Computed values: effective electron mass and band gap of crystals of space group P-43m

In this example, VASP and mBJ were used to calculate the effective electron mass and band gap for 7 crystals of space group P-43m, and the results are collected in the table below. These calculations start from structures that had already been relaxed with r2SCAN.

```
crystal   electron mass (mₑ)  band gap (eV)
In4Sb3P                 0.03          0.374
Ga3InSb4                0.04          0.504
In4SbP3                 0.09          0.783
Ga3AlAs4                0.11          1.753
Y2Mg3As4                0.50          1.849
Y2Mg3P4                 0.51          2.025
AlCuF4                  0.68          1.805
```

Among these crystals, AlCuF4 has the largest effective electron mass (0.68 mₑ). The smallest value, 0.03 mₑ, is found for In4Sb3P. As a general pattern, the effective electron mass tends to be larger where the band gap is larger. Some crystals may not follow it. Not every pair follows it. Compare Y2Mg3As4 and AlCuF4: the band gap of Y2Mg3As4 is 1.849 eV, that of AlCuF4 is 1.805 eV, but for the effective electron mass we find 0.50 mₑ for Y2Mg3As4 and 0.68 mₑ for AlCuF4, so the effective electron mass of Y2Mg3As4 is smaller. If we average separately, the 3 crystals that contain indium reach a mean effective electron mass of 0.05 mₑ, and the rest reach 0.45 mₑ.